Crystals that contain lithium, maximum zone-centre phonon frequency without LO shift, elastic constant C44 and Young's modulus from calculation

The maximum zone-centre phonon frequency without LO shift, elastic constant C44 and Young's modulus of 21 crystals that contain lithium were calculated with MACE-MPA-0 in MACE and are tabulated below.

| crystal | max. phonon at Γ, no LO shift (cm⁻¹) | C44 (GPa) | Young's modulus (GPa) |
|---|---|---|---|
| Li4ZnAg2Si (R3m) | 376.4 | 21.03 | 65.5 |
| LiTaNbAgO6 (R3) | 864.9 | 39.86 | 128.1 |
| RbLiTi4O8 (F-43m) | 719.9 | 33.88 | 72.5 |
| Li6NCl3 (P-3m1) | 656.4 | 16.79 | 56.6 |
| Li6HgCl8 (Fm-3m) | 370.7 | 21.61 | 44.2 |
| Li6CuCl8 (Fm-3m) | 351.4 | 19.39 | 29.6 |
| LiAlO2 (R-3m) | 694.6 | 64.82 | 259.2 |
| LiAu8 (I4/mmm) | 281.0 | 31.00 | 63.3 |
| LiPb2IO6 (Fm-3m) | 660.8 | 23.45 | 61.8 |
| SrLi2MgAsPO8 (P3) | 1013.2 | 48.51 | 117.1 |
| LiCrRu2 (Heusler) | 420.1 | 73.06 | 180.2 |
| Li5ZrAs2N (P4/mmm) | 521.2 | 39.65 | 101.0 |
| Li2TiAl (Heusler) | 435.4 | 75.76 | 117.8 |
| LiGaC (P6_3/mmc) | 600.8 | 11.72 | 58.7 |
| Li3NbGa3O8 (R-3m) | 599.4 | 24.02 | 118.3 |
| Li2LaCd (Heusler) | 242.1 | 8.77 | 24.0 |
| BaLi9Co2 (P6/mmm) | 338.0 | 8.16 | 26.0 |
| Li3Ga (Fm-3m) | 363.7 | 27.14 | 35.6 |
| Li2Mg4CoAu (R-3m) | 351.5 | 24.53 | 68.6 |
| Li2TaAsO6 (P4/m) | 827.9 | 86.17 | 260.7 |
| Li2Te (antifluorite) | 294.3 | 24.51 | 49.0 |

- Crystals with a higher maximum zone-centre phonon frequency without LO shift generally have a higher Young's modulus.
- Although the maximum zone-centre phonon frequency without LO shift of RbLiTi4O8 is higher than that of LiCrRu2 (719.9 cm⁻¹ against 420.1 cm⁻¹), its Young's modulus is lower (72.5 GPa against 180.2 GPa).
- Among these crystals the maximum zone-centre phonon frequency without LO shift is highest for SrLi2MgAsPO8 (1013.2 cm⁻¹) and lowest for Li2LaCd (242.1 cm⁻¹).